**Calculated band gap, mean nearest-neighbour distance, density and effective hole mass for crystals of 5 elements**

For 12 crystals of 5 elements we calculated the band gap, mean nearest-neighbour distance, density and effective hole mass with LDA in VASP, and the table collects the results.

```
crystal         structure  band gap (eV)  mean nearest-neighbour distance (Å)  density (g/cm³)  hole mass (mₑ)
Al3In3SbAs2P3        P31m            0.5                                2.483              4.5            0.16
ZrSnPb2S2O4          I4/m            1.0                                2.301              7.7            0.17
MgZnCd4Se5S            Pm            0.8                                2.496              5.3            0.22
MgZnCd4Se3S3           Pm            1.0                                2.454              5.0            0.26
Zn8Cd2TeSe4S5          Pm            0.9                                2.361              5.2            0.31
BaSr2Al3Si3H3          R3            0.5                                2.112              3.6            0.54
BaSrTiSnO6           Pmmm            2.8                                2.129              6.4            1.05
SrTiSnPbO6            I-4            2.8                                2.080              7.5            1.29
Rb2KTaNb2O9          P3m1            1.9                                2.098              6.3            1.41
BaSrAgSbO6            I-4            0.9                                2.112              6.8            1.63
HfSiGeSnO8          I-4m2            2.5                                1.751              6.7            2.09
Ba3NbGa3Si2O14       P321            3.6                                1.848              5.2            3.06
```

As a rough pattern, crystals with a larger effective hole mass tend to have a smaller mean nearest-neighbour distance, though not every pair follows it. Not every pair fits. For MgZnCd4Se3S3 the effective hole mass is 0.26 mₑ and for ZrSnPb2S2O4 it is 0.17 mₑ, so MgZnCd4Se3S3 is ahead there. Its mean nearest-neighbour distance, however, is larger: 2.454 Å for MgZnCd4Se3S3, 2.301 Å for ZrSnPb2S2O4. If you scan the mean nearest-neighbour distance column, the top value belongs to MgZnCd4Se5S with 2.496 Å and the bottom value to HfSiGeSnO8 with 1.751 Å. As a rule, band gaps from LDA are smaller than measured ones. As a rule, LDA gives slightly smaller volumes than measured, and therefore slightly higher densities.